### Crystals that contain platinum compared by Fermi velocity, density and density of states near the Fermi level

For 11 crystals that contain platinum, we calculated Fermi velocity, density and density of states near the Fermi level with PBEsol, using GPAW 26.7.0. The results are given in the following table. The mean atomic mass requires no calculation of the crystal. It is obtained from the formula alone.

\begin{tabular}{lrrrrr}
\hline
crystal & structure & mean Fermi velocity (×10⁵ m/s) & mean atomic mass (u) & density (g/cm³) & DOS within 0.2 eV of the Fermi level (states/eV per atom) \\
\hline
LiInPtSn & F-43m & 8.45 & 108.9 & 10.2 & 0.27 \\
CuPtSb2 & P-3m1 & 7.71 & 125.5 & 10.5 & 0.35 \\
GaCuPtAs & P3m1 & 7.05 & 100.8 & 10.3 & 0.36 \\
PtGe2 & I4/mmm & 5.87 & 113.4 & 11.2 & 0.57 \\
Fe2NiPt & I4/mmm & 4.38 & 91.4 & 12.4 & 0.61 \\
Co2Pt & CdI2 type & 4.13 & 104.3 & 14.0 & 0.82 \\
FePt & I4\_1/amd & 3.08 & 125.5 & 15.4 & 0.88 \\
FePdPt2 & Pmmm & 3.70 & 138.1 & 16.1 & 0.93 \\
Fe3Pt & P4/mmm & 2.61 & 90.7 & 12.0 & 0.94 \\
Ti2PdPt & Pmm2 & 3.16 & 99.3 & 10.9 & 1.09 \\
CuPt3 & P-6m2 & 4.32 & 162.2 & 18.8 & 1.11 \\
\hline
\end{tabular}

The density and the density of states near the Fermi level tend to rise together: a higher density usually comes with a higher density of states near the Fermi level. Against this trend, Co2Pt has a higher density than Ti2PdPt (14.0 g/cm³ versus 10.9 g/cm³), and still the density of states near the Fermi level of Co2Pt is lower: 0.82 states/eV per atom against 1.09 states/eV per atom. The density ranges from 10.2 g/cm³ for LiInPtSn to 18.8 g/cm³ for CuPt3.